# Computed longitudinal speed of sound, Young's modulus, bulk modulus and minimum direct gap of crystals that contain fluorine

For each of 10 crystals that contain fluorine, the table gives the longitudinal speed of sound, Young's modulus, bulk modulus and minimum direct gap as calculated with PBEsol in GPAW 26.7.0.

\begin{tabular}{lrrrr}
\hline
crystal & longitudinal speed of sound (km/s) & Young's modulus (GPa) & bulk modulus (GPa) & minimum direct gap (eV) \\
\hline
CsGeI2F (P4/mmm) & 3.17 & 39.4 & 28.87 & 0.511 \\
Cs2NaInF6 (Fm-3m) & 3.65 & 51.3 & 38.92 & 5.585 \\
Cs2CdPbF6 (Fm-3m) & 3.67 & 52.1 & 52.34 & 4.295 \\
K2NaRhF6 (Fm-3m) & 4.60 & 58.2 & 46.37 & 1.892 \\
BaTiF6 (R-3m) & 4.52 & 65.0 & 56.40 & 4.636 \\
MnF2 (P4\_2/mnm) & 5.78 & 73.0 & 96.26 & 1.977 \\
ZnCdF4 (Cmmm) & 5.08 & 73.5 & 100.44 & 2.862 \\
CsMgF3 (cubic perovskite) & 5.10 & 104.2 & 71.53 & 6.871 \\
Al2GaF9 (P4/mmm) & 8.41 & 180.1 & 132.97 & 5.705 \\
AlF3 (ReO3 type) & 8.95 & 195.2 & 130.43 & 8.260 \\
\hline
\end{tabular}

The minimum direct gap is largest for AlF3 (8.260 eV) and smallest for CsGeI2F (0.511 eV). Where the minimum direct gap is larger, the Young's modulus is mostly higher too.

Against this trend, Cs2NaInF6 has a Young's modulus of 51.3 GPa, which is lower than the 73.0 GPa of MnF2, although its minimum direct gap of 5.585 eV is larger than the 1.977 eV of MnF2. Comparing BaTiF6 with ZnCdF4 gives another exception, since for BaTiF6 a larger minimum direct gap (4.636 eV against 2.862 eV) comes together with a Young's modulus that is lower (65.0 GPa against 73.5 GPa). These results say nothing about whether every crystal here can be made. Some are known only from calculations.